Below are calculated surface energy, work function and mean nearest-neighbour distance for 12 films that contain tin. The calculations used LDA and ran in VASP 6.6.1.

```
crystal            crystal structure    film  surface energy (J/m²)  work function (eV)  mean nearest-neighbour distance (Å)
Si2Sn(110)                  I4_1/amd   3.5 Å                    1.0                4.63                                 2.42
Sc2Ni2Sn(100)                 P4/mbm   3.5 Å                    1.7                3.47                                 2.44
Pd2GeSn(100)                  Pmn2_1   5.3 Å                    1.3                4.63                                 2.49
ZrHfNi2Sn2(11-20)                R3m   8.5 Å                    2.3                4.36                                 2.51
CoSn(10-10)                   P6/mmm  14.9 Å                    1.8                4.60                                 2.52
LiAuSn2(10-10)                 P-3m1  11.2 Å                    0.8                4.21                                 2.64
Li2AgSn(110)                 Heusler   6.7 Å                    0.8                4.12                                 2.67
MgSn(100)                       Pmmn   7.1 Å                    0.6                4.64                                 2.82
Ag3Sn(100)                      Pmmn   4.7 Å                    0.9                4.78                                 2.87
SnPbSb2(11-20)                 P-6m2  10.3 Å                    0.4                4.67                                 2.92
Mg2Sn(10-10)                   P-62m   9.7 Å                    0.7                4.01                                 3.03
YSn3(111)                 Cu3Au type   5.3 Å                    0.7                4.13                                 3.18
```

At the top for mean nearest-neighbour distance stands YSn3(111), with 3.18 Å. At the bottom stands Si2Sn(110), with 2.42 Å. As a rule, the mean nearest-neighbour distance goes down as the surface energy goes up. It is a tendency, not a law. The tendency does not hold for ZrHfNi2Sn2(11-20) and Si2Sn(110). With 2.3 J/m² against 1.0 J/m², ZrHfNi2Sn2(11-20) has the higher surface energy, but with 2.51 Å against 2.42 Å, its mean nearest-neighbour distance is larger.